**Calculated mean nearest-neighbour distance and surface energy of films that contain nitrogen**

We calculated the mean nearest-neighbour distance and surface energy of 6 films that contain nitrogen. The method was PBE. The calculations ran in VASP.

```
crystal         crystal structure    film  mean nearest-neighbour distance (Å)  surface energy (J/m²)
YN(110)                 rock salt   6.9 Å                                 2.23                    2.0
Sc5InN6(010)                 Cmmm  20.5 Å                                 2.23                    1.1
Sc4InN5(110)               I4/mmm   6.8 Å                                 2.21                    1.0
InN(11-20)               wurtzite   5.4 Å                                 2.12                    1.3
Al2GaAs2N(100)               Imm2   7.6 Å                                 2.08                    0.6
Ti3VCN(100)                  Imm2   4.1 Å                                 2.04                    2.0
```

Compare the surface energy with the mean nearest-neighbour distance. No clear pattern appears.